The table lists formation energy and Young's modulus for 7 crystals that contain tin. All values were calculated with PW91 in VASP.

| crystal | structure | formation energy (eV/atom) | Young's modulus (GPa) |
|---|---|---|---|
| SrCaSn2O6 | Fm-3m | -2.2262 | 220 |
| SrSn2PbO6 | Fm-3m | -1.8706 | 217 |
| TiNiSn | half-Heusler | -0.5422 | 169 |
| Si7Ge8Sn | P-4m2 | 0.0589 | 123 |
| Si6GeSn | R3m | 0.0844 | 126 |
| SiSn2Pb | P-4m2 | 0.2188 | 49 |
| GeSn4C3 | P-43m | 0.7819 | 133 |

Of all crystals in the table, SrCaSn2O6 has the highest Young's modulus, with 220 GPa. SiSn2Pb has the lowest, with 49 GPa. Crystals with a higher Young's modulus mostly have a lower formation energy. Compare GeSn4C3 with Si7Ge8Sn. The Young's modulus is 133 GPa for GeSn4C3 and 123 GPa for Si7Ge8Sn, so it is higher for GeSn4C3. The formation energy is 0.7819 eV/atom for GeSn4C3 and 0.0589 eV/atom for Si7Ge8Sn, which is higher for GeSn4C3. The mean Young's modulus is 99 GPa for the 3 crystals that contain silicon and 185 GPa for all others.